We have now calculated the band gaps for 8 crystals that contain nitrogen, using optB88-vdW in SIESTA, and the results are collected in the table. All geometries come from an earlier relaxation with r2SCAN. The mean atomic mass is given by the formula of each crystal and is not an output of the calculations.

```
crystal   structure  band gap (eV)  mean atomic mass (u)
Si5GeN8         I-4          3.697                  23.2
Y6ScGaN8       P2/m          0.364                  47.5
ZrTi4N5        Immm          0.000                  35.3
Nb4N3        I4/mmm          0.000                  59.1
LaYN2        P4/nmm          0.000                  64.0
LaYN2        P4/mmm          0.000                  64.0
YScAlN3        C2/m          0.380                  33.8
Y6ScInN8       P2/m          0.509                  50.3
```

Where the band gap is larger, the mean atomic mass is usually lower. The trend does not hold for Y6ScInN8 compared with ZrTi4N5. With 0.509 eV against 0.000 eV, Y6ScInN8 has the larger band gap, but its mean atomic mass of 50.3 u is higher than that of ZrTi4N5, which is 35.3 u.